Densities across crystals that contain lead

For 15 crystals that contain lead we calculated the densities with LDA in the unnamed code, and the table collects those values. You get the mean atomic mass straight from the formula, so it isn't a calculated result.

| crystal | structure | density (g/cm³) | mean atomic mass (u) |
|---|---|---|---|
| EuTi2PbO6 | I-42m | 8.0 | 55.1 |
| TaNb2PbO6 | Amm2 | 9.0 | 67.0 |
| SnPbO3 | P4mm | 9.3 | 74.8 |
| SnPbO3 | cubic perovskite | 9.5 | 74.8 |
| Si3Sn2Pb2C3 | R3m | 7.2 | 77.2 |
| Ba2PbBiO6 | C2/m | 8.4 | 78.7 |
| CsPbCl3 | cubic perovskite | 4.4 | 89.3 |
| CdPbS2 | P4/mmm | 7.2 | 95.9 |
| Cs2MgPbBr6 | Pmm2 | 4.8 | 97.7 |
| Cs2Pb2I2BrCl3 | Pmmm | 4.8 | 112.0 |
| Cd2Pb2Se3S | I4/mmm | 7.9 | 113.5 |
| SnPbSe2 | Pmm2 | 7.5 | 121.0 |
| SiGePb2 | Pmm2 | 7.3 | 128.8 |
| SiGe2SnPb8 | I4/mmm | 9.2 | 162.5 |
| AuPb2 | I4/mcm | 13.8 | 203.8 |

The density spans from 4.4 g/cm³ for CsPbCl3 up to 13.8 g/cm³ for AuPb2. Knowing the mean atomic mass of a crystal in this table doesn't really tell you much about its density. The 3 crystals that contain caesium have a mean density of 4.7 g/cm³, and the rest have one of 8.7 g/cm³.

It helps to remember that LDA tends to give slightly smaller volumes than measured, so the densities are slightly high.